For 8 crystals of two elements, the bulk modulus and density were calculated with PBEsol using VASP 6.6.1. The results are given in the table below.

| crystal | bulk modulus (GPa) | density (g/cm³) |
|---|---|---|
| CsCl (P6_3/mmc) | 11.29 | 2.8 |
| BaSi2 (P6/mmm) | 56.82 | 4.4 |
| SiSn (P6_3/mmc) | 61.62 | 4.5 |
| Ga2Se3 (R-3c) | 73.62 | 5.9 |
| GeAs (P4/mmm) | 84.81 | 6.3 |
| MnF2 (P4_2/mnm) | 95.85 | 4.0 |
| HfTi3 (Cu3Au type) | 111.78 | 7.5 |
| InN (zinc blende) | 134.67 | 6.9 |

On the whole, the density and the bulk modulus rose together: crystals whose density was higher mostly also had a higher bulk modulus. Compared with MnF2, SiSn had a higher density (4.5 g/cm³ against 4.0 g/cm³) but a lower bulk modulus (61.62 GPa against 95.85 GPa), contrary to the trend. The density was highest for HfTi3 (7.5 g/cm³) and lowest for CsCl (2.8 g/cm³).